For this entry we calculated the elastic constant C13, band gap and Young's modulus of 17 crystals that contain zinc, using LDA as implemented in CP2K 2026.2.

```
crystal,structure,C13 (GPa),band gap (eV),Young's modulus (GPa)
ZnI2,P4_2/nmc,11,2.22,24
ZnPbTe2,P6_3mc,12,0.21,30
ZnSe,P4/nmm,17,1.56,46
ZnPbAsP,P3m1,28,0.00,68
MgZnTe2,R3m,29,1.32,47
ZnAl2Te4,P-42m,30,1.40,61
Zn2TeSe,P3m1,35,0.43,72
ZnCd2Se3,P3m1,42,0.46,53
ZnHgSe2,P6_3mc,44,0.00,55
ZnGeTe2,R-3m,47,0.00,75
ZnCd2S3,P3m1,49,1.02,60
ZnHgSeS,R3m,50,0.00,58
Zn2CdS3,P3m1,51,1.32,76
Zn5HgS6,P3m1,53,0.91,84
ZnHgS2,P3m1,53,0.33,64
Zn2CdSeS2,I-4m2,63,1.17,74
Zn2GaAgS4,I-42m,71,1.39,82
```

On the whole, the Young's modulus goes up as the elastic constant C13 goes up. Expect some exceptions. Take ZnHgSe2 (elastic constant C13 44 GPa, Young's modulus 55 GPa) and ZnPbAsP (elastic constant C13 28 GPa, Young's modulus 68 GPa). The first has the higher elastic constant C13, but its Young's modulus is lower, which goes against the trend. ZnHgSeS and Zn2TeSe likewise do not follow the tendency. Although ZnHgSeS has the higher elastic constant C13 of the two (50 GPa versus 35 GPa), ZnHgSeS has a lower Young's modulus, with 58 GPa versus 72 GPa for Zn2TeSe. If we take only the 7 crystals that contain sulfur, the Young's modulus averages 71 GPa. Over the remaining crystals it averages 53 GPa.